With PET-OMAD-S in UPET, the density and volume per atom were calculated for 10 crystals that contain beryllium. The results are listed in the table. The mean atomic mass is fixed by the formula. It is not obtained from the calculations.

```
crystal               density (g/cm³)  volume per atom (Å³)  mean atomic mass (u)
BeHg3Te4 (P-43m)                  7.5                  30.9                 140.1
BePbAs2 (R3m)                     6.6                  23.0                  91.5
Be2Ge2Pb (P4/nmm)                 7.4                  16.7                  74.1
ZnBeTeSe (Pmm2)                   5.3                  22.2                  70.2
BeCdSi2As4 (I-4)                  4.7                  21.2                  59.7
BeGeAs2 (R3m)                     4.9                  19.6                  57.9
BeGeTeC (I2_12_12_1)              5.5                  16.6                  55.3
Zn3Be3Se2S4 (Cm)                  4.0                  17.6                  42.4
ZnBeS2 (I-42d)                    3.5                  16.5                  34.6
TaBe12 (I4/mmm)                   4.3                   8.5                  22.2
```

Of all entries, the volume per atom of BeHg3Te4 is largest (30.9 Å³). That of TaBe12 is smallest (8.5 Å³). When the crystals are compared, a larger volume per atom is usually matched by a higher mean atomic mass. One exception is BeCdSi2As4 compared with Be2Ge2Pb: BeCdSi2As4 has the larger volume per atom of the two (21.2 Å³ against 16.7 Å³), yet its mean atomic mass is lower (59.7 u against 74.1 u).